**Young's modulus, Poisson's ratio, longitudinal speed of sound and minimum optical phonon frequency for a set of crystals of three elements**

For 8 crystals of three elements, we calculated the Young's modulus, Poisson's ratio, longitudinal speed of sound and minimum optical phonon frequency with MACE-MPA-0, using MACE 0.3.16, and collect the results in the following table.

| crystal | Young's modulus (GPa) | Poisson's ratio | longitudinal speed of sound (km/s) | min. optical phonon at Γ (cm⁻¹) |
|---|---|---|---|---|
| AlCo2Rh (Pmmm) | 202 | 0.312 | 5.8 | 115.3 |
| HfNbO4 (P-42_1m) | 195 | 0.336 | 6.3 | 74.8 |
| TiNiGe (P4/nmm) | 140 | 0.339 | 5.5 | 115.5 |
| HfMoS3 (P2_1/m) | 129 | 0.254 | 4.8 | 79.2 |
| Co3Ni4Sn4 (P3m1) | 98 | 0.386 | 4.6 | 43.0 |
| Ni4SiSn3 (Pm) | 90 | 0.346 | 4.2 | 83.0 |
| Si3Pb3N8 (P-6) | 87 | 0.277 | 4.1 | −97.5 |
| Rb3I2Br (P-3m1) | 13 | 0.295 | 2.2 | 34.0 |

At the two ends of the range in longitudinal speed of sound are HfNbO4, with 6.3 km/s, and Rb3I2Br, with 2.2 km/s. Looking down the table, one sees that the Young's modulus mostly follows the longitudinal speed of sound: crystals with a higher longitudinal speed of sound usually have a higher Young's modulus. The trend does not hold for HfNbO4 and AlCo2Rh. Although HfNbO4 has the higher longitudinal speed of sound of the two (6.3 km/s against 5.8 km/s), its Young's modulus is lower than that of AlCo2Rh (195 GPa against 202 GPa).

The frequencies below zero in the table are imaginary frequencies, written with a minus sign by convention. They tell us that the structure is not stable in the form in which it was computed.